Using PBEsol as implemented in VASP, the shear modulus, heat capacity at 300 K and density were computed for 12 crystals of space group C2/m. The table summarizes these values.

| crystal | shear modulus (GPa) | isobaric heat capacity at 300 K (J/(K·mol of atoms)) | density (g/cm³) |
|---|---|---|---|
| Na | 3.42 | 26.07 | 1.076 |
| Ca6As2PI3 | 21.70 | 24.46 | 3.765 |
| Ca6AsP2I3 | 22.36 | 24.30 | 3.611 |
| Mg3As2 | 25.81 | 23.68 | 3.520 |
| BaSrCd4As4 | 29.10 | 24.68 | 6.232 |
| Ba3SrLi4P4 | 32.35 | 23.01 | 3.770 |
| SrCaCd4P4 | 37.29 | 23.87 | 5.182 |
| GaIn2Cu3O6 | 44.09 | 20.03 | 6.370 |
| Ga2InCu3O6 | 52.37 | 19.81 | 6.345 |
| NbSb2 | 76.41 | 24.07 | 8.405 |
| Na2LiCo3O6 | 91.33 | 18.91 | 5.072 |
| TaP2 | 120.20 | 21.60 | 8.632 |

The highest shear modulus in the table belongs to TaP2 (120.20 GPa), while Na has the lowest (3.42 GPa). A higher density usually goes together with a higher shear modulus in this table. Not every pair follows this rule. With 6.370 g/cm³ against 5.072 g/cm³, GaIn2Cu3O6 has a higher density than Na2LiCo3O6, but its shear modulus is lower: 44.09 GPa compared with 91.33 GPa. Ca6As2PI3 and Mg3As2 also do not follow the tendency. Of the two, Ca6As2PI3 has the higher density, 3.765 g/cm³ against 3.520 g/cm³. Its shear modulus, however, is lower, at 21.70 GPa against 25.81 GPa for Mg3As2.